Minimum direct gap, ionisation energy and electron affinity of films that contain arsenic

For 6 films that contain arsenic, I computed the minimum direct gap, ionisation energy and electron affinity with SIESTA 5.4.2 at the LDA level, and the results are collected in the following table. Before these calculations, I relaxed the crystal structures with HSE06.

```
crystal          crystal structure    film  minimum direct gap (eV)  ionisation energy (eV)  electron affinity (eV)
ZnInAsSe(11-20)                R3m  16.7 Å                    0.798                     5.3                   4.480
GaAlAs2(110)                 I-42d  18.0 Å                    1.296                     5.2                   4.268
ZnInAsTe(11-20)                R3m  10.7 Å                    0.791                     5.2                   4.373
Al2BAs3(010)                  Imm2  22.8 Å                    0.836                     4.8                   4.129
BaMg2As2(11-20)              P-3m1   8.9 Å                    1.302                     4.0                   2.650
SrMg2As2(10-11)              P-3m1   6.8 Å                    1.602                     3.9                   2.301
```

The table shows a general trend of larger electron affinities in crystals with higher ionisation energies. At 5.3 eV, the ionisation energy of ZnInAsSe(11-20) is the highest in the set. The lowest ionisation energy belongs to SrMg2As2(10-11), with 3.9 eV.